Results for crystals of space group I4_1/amd: density, minimum optical phonon frequency and transverse speed of sound

Calculations with r2SCAN in the unnamed code provided the density, minimum optical phonon frequency and transverse speed of sound of 9 crystals of space group I4_1/amd, which are listed in the table below.

```
crystal  density (g/cm³)  min. optical phonon at Γ (cm⁻¹)  transverse speed of sound (km/s)
ZrTiC2              5.80                            208.9                             5.431
HfTiC2              9.14                            172.0                             4.512
HfNbC2             10.38                            171.9                             4.509
TaBO4               8.00                            162.1                             4.630
TiO2                3.88                            137.7                             3.997
TaGaO4              7.90                            117.9                             3.286
HfO2                8.32                            115.9                             2.432
ThGeO4              7.09                            107.3                             2.815
WPbO4               7.26                             46.5                             1.506
```

A crystal with a higher minimum optical phonon frequency usually also has a higher transverse speed of sound, with some exceptions. One counterexample is HfTiC2, whose minimum optical phonon frequency of 172.0 cm⁻¹ is higher than that of TaBO4 (162.1 cm⁻¹). Its transverse speed of sound of 4.512 km/s is nevertheless lower than the 4.630 km/s found for TaBO4. Of all entries, ZrTiC2 shows the highest transverse speed of sound and WPbO4 the lowest, with values of 5.431 km/s and 1.506 km/s. The mean transverse speed of sound is 4.817 km/s among the 3 crystals that contain carbon and 3.111 km/s among the others.